The table lists the formation energy and effective electron mass of 11 crystals that contain zinc, calculated with r2SCAN in GPAW. The mean atomic mass needs no calculation beyond the formula.

```
crystal	structure	formation energy (eV/atom)	electron mass (mₑ)	mean atomic mass (u)
MgZnO2	Cm	-2.244	0.298	30
Mg2Zn2SiGeO8	Cm	-2.189	0.360	29
ZnCdSn2O6	R3	-1.674	0.215	51
ZnO	wurtzite	-1.632	0.192	41
ZnTeO4	P2/c	-1.312	0.268	43
Na6ZnSe2S2	Cmc2_1	-1.233	0.266	39
CdZnS2	P3m1	-0.879	0.182	60
Zn6Se5S	Cm	-0.874	0.139	68
ZnCd3Se4	Pc	-0.770	0.103	90
Mg2ZnCd2Hg3Te8	Cm	-0.551	0.086	123
ZnBe2H6	C222	-0.001	0.552	10
```

The largest effective electron mass in the table belongs to ZnBe2H6, 0.552 mₑ, the smallest to Mg2ZnCd2Hg3Te8, 0.086 mₑ. A larger effective electron mass tends to go with a lower mean atomic mass.

Compare ZnCdSn2O6 with ZnO: effective electron mass 0.215 mₑ against 0.192 mₑ, mean atomic mass 51 u against 41 u. The effective electron mass of ZnCdSn2O6 is larger, and still its mean atomic mass is higher. Averaged over the 4 crystals that contain cadmium, the effective electron mass is 0.146 mₑ, against 0.296 mₑ for the others.